## Crystals of space group R3m that contain selenium: calculated band gaps

The following table reports calculated values of the band gaps for 11 crystals of space group R3m that contain selenium, obtained at the PBE level in FLEUR MaX-R8.1. The geometries entering these calculations stem from an earlier relaxation with PBEsol. The column of mean atomic masses derives from the formulas and not from the calculations.

| crystal | band gap (eV) | mean atomic mass (u) |
|---|---|---|
| NaSbSeO | 1.325 | 60 |
| ZnHgTeSe | 0.000 | 118 |
| MgMnSeS | 0.166 | 48 |
| HgCdSe2 | 0.000 | 118 |
| Mg2SeS | 2.748 | 40 |
| Mg2Pb2TeSe3 | 1.125 | 103 |
| Cd2TeSe | 0.257 | 108 |
| MgCdSe2 | 1.371 | 74 |
| AlTlSeS | 0.000 | 86 |
| MgHgSe2 | 0.296 | 96 |
| MgZnSe2 | 1.687 | 62 |

Along the series MgZnSe2 1.687 eV, MgCdSe2 1.371 eV, MgHgSe2 0.296 eV, where only one element changes down a group of the periodic table, the band gap falls at every step. On the whole, the mean atomic mass and the band gap move in opposite directions: where the mean atomic mass is higher, the band gap is usually smaller. One departure from the trend concerns Mg2Pb2TeSe3 and MgMnSeS. Although the mean atomic mass of Mg2Pb2TeSe3 is higher, at 103 u compared with 48 u, its band gap is larger, 1.125 eV against 0.166 eV. Calculations of this kind do not show whether all of these crystals can be made, and some of them exist only on paper.